### Calculated density, lattice parameter a and lattice parameter b of crystals of space group P1 that contain selenium

We calculated the density, lattice parameter a and lattice parameter b of 8 crystals of space group P1 that contain selenium with SevenNet-l3i5+D3(BJ). The runs were done in SevenNet. The table shows the results. Note on the mean atomic mass: it is taken from the formula. It was not calculated.

```
crystal        mean atomic mass (u)  density (g/cm³)   a (Å)  b (Å)
Mo3Se2S4                      63.78            5.833  5.5412  5.540
HfTi3Se8                      79.49            6.462  6.2715  6.040
Hf3TiSe8                     101.26            7.833  6.3414  6.126
Ge3SnSe4S4                    65.06            4.213  6.2435  6.271
GeSnSe2S2                     68.90            4.348  6.2249  6.289
ZnCu2SnSeS3                   60.79            4.962  6.6825  6.688
Ga2TeSe2                      85.00            5.266  6.8625  6.874
Bi4Sb4Te10SeS                135.50            7.144  8.5089  8.546
```

The largest value of the lattice parameter b is 8.546 Å, for Bi4Sb4Te10SeS. The smallest is 5.540 Å, for Mo3Se2S4. Crystals with a larger lattice parameter b mostly have a larger lattice parameter a. GeSnSe2S2 is an exception. Its lattice parameter b is larger than that of HfTi3Se8 (6.289 Å against 6.040 Å). But its lattice parameter a is smaller: 6.2249 Å against 6.2715 Å.